Formation energy and mean nearest-neighbour distance for a set of crystals that contain phosphorus

Below, 12 crystals that contain phosphorus are compared by their formation energy and mean nearest-neighbour distance. Every entry is a calculated result, obtained with PET-OMAD-S in UPET 0.3.1.

```
crystal        structure  formation energy (eV/atom)  mean nearest-neighbour distance (Å)
Si3Sn3P8              Pm                        0.12                                2.322
GaInAsP               Cm                       -0.24                                2.449
Al6AsP5               R3                       -0.54                                2.373
HfPtSiP           P4/nmm                       -0.70                                2.619
V2PC            P6_3/mmc                       -0.80                                2.137
GaInSbP               Pm                       -0.14                                2.502
Al4GaIn5As6P4         Pm                       -0.30                                2.453
In3Sb2P            I-4m2                       -0.08                                2.700
Al2GaP3             Imm2                       -0.51                                2.361
Ga2InBP4              Pm                       -0.17                                2.188
Mg6AsP2Br3           R32                       -0.77                                2.637
AgB3P3                Pm                        0.21                                1.834
```

In this table, the mean nearest-neighbour distance and the formation energy show no clear relation. The mean nearest-neighbour distance ranges from 1.834 Å for AgB3P3 to 2.700 Å for In3Sb2P.